Calculated shear modulus and density for crystals that contain sulfur

We calculated the shear modulus and density of 9 crystals that contain sulfur with PET-OMAD-S, using UPET. The table shows the results.

```
crystal,structure,shear modulus (GPa),density (g/cm³)
RuS2,Pa-3,120,6.320
LiLu4CuAg2S8,Cm,24,6.308
Cd3HgTe3S,Pm,13,6.220
Cu2HgSiTeSeS2,Cm,23,6.027
Ge2SnSe2S,P3m1,25,5.574
Hf2Sn2TeS7,Cm,22,5.513
Ga4Cu2P2SeS3,C2,36,4.591
Sc2GeSeS3,Imm2,39,3.888
MgZn2CdS4,P3m1,23,3.844
```

Comparing the shear modulus with the density across the table reveals no clear pattern. The shear modulus of RuS2, 120 GPa, is the highest value in the table, and that of Cd3HgTe3S, 13 GPa, is the lowest.